Calculations with PBEsol in VASP have now been completed for 10 crystals of three elements, and the table presents the resulting effective hole mass and mean nearest-neighbour distance.

```
crystal,structure,hole mass (mₑ),mean nearest-neighbour distance (Å)
ZnSeO3,Pbca,2.7,1.778
AlGaO3,I4/mcm,1.3,1.883
Si4GeC5,I-4m2,0.5,1.899
HfSi4C5,I-4,1.3,1.915
Pb2P2S7,C2,1.1,2.186
CsMgF3,cubic perovskite,1.2,2.260
Al2In3P5,R3m,0.2,2.443
Al3InSb4,P-4m2,0.1,2.692
Sr2PBr,R-3m,0.7,3.059
SrCa2Sb2,P-3m1,0.4,3.163
```

A larger mean nearest-neighbour distance is, for the most part, accompanied by a smaller effective hole mass. This does not hold for CsMgF3 and Si4GeC5. The mean nearest-neighbour distance is 2.260 Å for CsMgF3 and 1.899 Å for Si4GeC5, while the effective hole mass is 1.2 mₑ and 0.5 mₑ, so the effective hole mass of CsMgF3 is larger. A similar departure is observed when Sr2PBr is compared with Al2In3P5. The mean nearest-neighbour distance is larger for Sr2PBr (3.059 Å) than for Al2In3P5 (2.443 Å), whereas the effective hole mass of Sr2PBr (0.7 mₑ) is larger than that of Al2In3P5 (0.2 mₑ). Of the crystals in the table, SrCa2Sb2 has the largest mean nearest-neighbour distance, at 3.163 Å, and ZnSeO3 the smallest, at 1.778 Å.